Crystals that contain barium and their calculated formation energy and maximum atomic spin moment

What you see in the table are the formation energy and maximum atomic spin moment of 20 crystals that contain barium, calculated with PBE using VASP. Keep in mind that the mean atomic mass comes from the formula, not from the calculations.

\begin{tabular}{lrrr}
\hline
crystal & mean atomic mass (u) & formation energy (eV/atom) & max. spin moment of an atom (μB) \\
\hline
Ba2Ni3As2P2 (Ibam) & 73.61 & -0.734 & 0.00 \\
BaNi9Si4 (I4/mcm) & 55.56 & -0.456 & 0.00 \\
BaAl9Ni2 (P6/mmm) & 41.46 & -0.374 & 0.00 \\
BaMn3Ni6P5 (P6\_3/mmc) & 53.94 & -0.593 & 0.00 \\
BaGa2NiAu (P4/nmm) & 106.49 & -0.465 & 0.00 \\
Ba2NaOsO6 (Fm-3m) & 58.39 & -1.997 & 0.38 \\
Ba2VSbO6 (P4/mmm) & 54.34 & -2.293 & 1.32 \\
Ba2Ca3Al6Fe3 (R3m) & 51.74 & -0.056 & 2.01 \\
Ba2Ca3Al8Fe (R3m) & 47.61 & -0.184 & 2.36 \\
BaFe9Sn4 (I4/mcm) & 79.63 & 0.019 & 2.49 \\
Ba3Fe4As4 (Pmmm) & 85.01 & -0.307 & 2.66 \\
BaMn2PbO6 (P-6m2) & 55.04 & -1.850 & 2.72 \\
BaSrMnCoO5 (Pmmm) & 46.54 & -2.004 & 3.10 \\
Ba2SrMn5 (Ama2) & 79.62 & 0.519 & 3.11 \\
BaMnCu9P4 (C2/m) & 59.21 & -0.239 & 3.17 \\
Ba2CrCuF8 (Fmmm) & 45.18 & -2.909 & 3.46 \\
BaMnAs (P2\_12\_12\_1) & 89.06 & -0.484 & 3.52 \\
BaMnCu9As4 (C2/m) & 70.92 & -0.164 & 3.55 \\
BaHfFe2O6 (R3) & 52.35 & -2.196 & 3.74 \\
BaMgMnSn2 (P4/nmm) & 90.80 & -0.312 & 3.77 \\
\hline
\end{tabular}

In this table there is no clear connection between the maximum atomic spin moment and the mean atomic mass. For BaSrMnCoO5 and Ba2SrMn5 the maximum atomic spin moment is almost equal, 3.10 μB versus 3.11 μB. The mean atomic mass is not: 46.54 u versus 79.62 u.